### Point defects in crystals that contain arsenic compared by maximum shift of a host atom and outward shift of the neighbours

Using MACE-MPA-0 in MACE, we obtained the maximum shift of a host atom and outward shift of the neighbours of 15 point defects in crystals that contain arsenic. The table shows them.

```
crystal,crystal structure,defect,max. shift of a host atom (Å),mean outward shift of neighbours (Å)
Nb4AsP3,C2,"As vacancy, cell of 31 atoms",0.050,0.00
Al6Sb3AsP2,Pmm2,"Al vacancy (site 1 of 6), cell of 23 atoms",0.201,0.00
AlIn5As6,Cm,"Al-on-As antisite (site 1 of 6), cell of 24 atoms",0.038,-0.03
GaIn3Sb2As2,R3m,"As-on-In antisite (next to 3 As and 1 Sb), cell of 32 atoms",0.103,-0.05
Al4As3P,Cm,"P-on-As antisite (site 2 of 4), cell of 32 atoms",0.076,-0.07
Al2Ga4As3P3,P3m1,"P-on-As antisite (site 3 of 3), cell of 36 atoms",0.104,-0.08
Hf3As2S3,P-62m,"Hf vacancy, cell of 23 atoms",0.299,-0.10
Ga5Sb2AsP2,Cm,"As-on-Sb antisite (site 1 of 2), cell of 30 atoms",0.158,-0.13
GaIn4Sb3As2,Cm,"Ga-on-Sb antisite (site 3 of 3), cell of 30 atoms",0.210,-0.17
CoAgAs4,P2_1/c,"Co vacancy, cell of 23 atoms",1.768,-0.19
Al6GaSb2As5,R3m,"Al vacancy (site 6 of 6), cell of 41 atoms",0.348,-0.21
Ga5InAs6,Pmm2,"Ga vacancy (site 1 of 3), cell of 23 atoms",0.242,-0.22
Al4AsP3,Amm2,"P vacancy (site 1 of 2), cell of 31 atoms",0.444,-0.30
AlIn3As4,R3m,"In vacancy (site 2 of 3), cell of 31 atoms",0.331,-0.31
AlInAs2,R3m,"As vacancy (next to 1 Al and 3 In), cell of 27 atoms",0.582,-0.47
```

- The maximum shift of a host atom ranges from 0.038 Å for the Al-on-As antisite in AlIn5As6 to 1.768 Å for the Co vacancy in CoAgAs4.
- The maximum shift of a host atom largely runs against the outward shift of the neighbours. Crystals with a larger outward shift of the neighbours mostly show a smaller maximum shift of a host atom.
- An exception is the Co vacancy in CoAgAs4. Its outward shift of the neighbours of -0.19 Å is larger than the -0.31 Å of the In vacancy in AlIn3As4. Its maximum shift of a host atom of 1.768 Å is larger than the 0.331 Å of the In vacancy in AlIn3As4.
- Likewise, the Al vacancy in Al6Sb3AsP2 has a larger outward shift of the neighbours than the P-on-As antisite in Al4As3P (0.00 Å vs. -0.07 Å) but a larger maximum shift of a host atom (0.201 Å vs. 0.076 Å).